Results for crystals with the wurtzite structure: volume per atom and band gap

The following 6 crystals with the wurtzite structure are shown with volume per atom and band gap. The calculations used HISS and were run in the unnamed plane-wave code. The mean atomic mass was not calculated with the other values. It is taken from the formula.

```
crystal	volume per atom (Å³)	mean atomic mass (u)	band gap (eV)
BN	5.764	12	7.3
BP	11.460	21	2.0
BAs	13.393	43	2.1
GaAs	22.438	72	1.8
CdSe	28.504	96	2.0
HgSe	28.847	140	0.2
```

Every crystal holds the same rank in volume per atom as in mean atomic mass. The volume per atom climbs steadily in the series BN 5.764 Å³, BP 11.460 Å³, BAs 13.393 Å³, in which one element moves down its group. Averaged over the 3 crystals that contain boron, the volume per atom is 10.206 Å³. For the others it is 26.596 Å³.